Calculated densities of states near the Fermi level of crystals that contain gold

Below are calculated values for 16 crystals that contain gold. The table gives the densities of states near the Fermi level, computed with TPSS in VASP. All structures come from an earlier relaxation with PBE. The mean atomic mass column is not computed. It is fixed by the chemical formula.

```
crystal,structure,mean atomic mass (u),DOS within 0.2 eV of the Fermi level (states/eV per atom)
ZnAu4,R-3m,170.7,0.296
AuPdSn8,C222,125.3,0.437
Cs2AuPtF6,Fm-3m,77.2,0.179
In2Ag2Au3Sn2,Imm2,141.5,0.352
Cu2AuAsS4,P-42m,65.9,0.442
Au3Pd2Pt2Rh,P2/m,162.1,1.087
InAu2Sb3,Imm2,145.7,0.460
Au2Pt,I4/mmm,196.3,0.442
LiAuSi2B2,P-3m1,46.9,0.157
Cu2AuAsTe4,P-42m,113.7,0.555
Au2Bi,cubic Laves,201.0,0.232
LuAu2,I4/mmm,189.6,0.326
Cs2AuPdF6,Fm-3m,68.3,0.315
In3Au3Sb2,Pmm2,147.4,0.449
In2Au2SbAs2P,Pmm2,115.8,0.400
Au6TeC,P-6m2,165.2,0.392
```

The density of states near the Fermi level ranges from 0.157 states/eV per atom for LiAuSi2B2 to 1.087 states/eV per atom for Au3Pd2Pt2Rh. The data give no clear trend between the density of states near the Fermi level and the mean atomic mass. Of the crystals in the table, 3 contain palladium. They average 0.613 states/eV per atom in density of states near the Fermi level. The remaining crystals average 0.360 states/eV per atom. AuPdSn8 and Au2Pt have nearly the same density of states near the Fermi level, 0.437 states/eV per atom and 0.442 states/eV per atom. Their mean atomic masses differ clearly, with 125.3 u against 196.3 u.